# Ionisation energy and minimum direct gap of films that contain scandium

Table of ionisation energy and minimum direct gap, calculated with PBE in CP2K, covering 10 films that contain scandium. Structures were relaxed beforehand with LDA.

\begin{tabular}{lrrrr}
\hline
crystal & crystal structure & film & ionisation energy (eV) & minimum direct gap (eV) \\
\hline
Sc2SeS2(100) & I-4m2 & 7.5 Å & 5.747 & 0.443 \\
LuScAl2N4(110) & – & 8 Å, Lu at the surface & 2.192 & 0.664 \\
ScGaN2(11-20) & R-3m & 9.3 Å & 3.996 & 1.270 \\
ScAlN2(110) & – & 8 Å, Sc at the surface & 3.506 & 1.307 \\
ScInN2(100) & C2/m & 13.6 Å & 4.099 & 2.118 \\
RbScO2(11-20) & R-3m & 6.4 Å & 3.642 & 2.594 \\
LuScO3(11-20) & P3m1 & 5.1 Å & 4.016 & 2.820 \\
ScIn3Te4(100) & I-42m & 8.3 Å & 5.006 & 0.759 \\
Na2YScF8(11-20) & – & 8 Å, Sc at the surface & 8.134 & 6.561 \\
ScAl2GaN4(110) & – & 8 Å, Ga at the surface & 4.818 & 1.397 \\
\hline
\end{tabular}

- Of all entries, Na2YScF8(11-20) shows the highest ionisation energy (8.134 eV) and LuScAl2N4(110) the lowest (2.192 eV).
- In this table the ionisation energy and the minimum direct gap show no clear relation.
- For the 5 entries that contain nitrogen, the mean ionisation energy comes to 3.722 eV, against 5.309 eV for the others.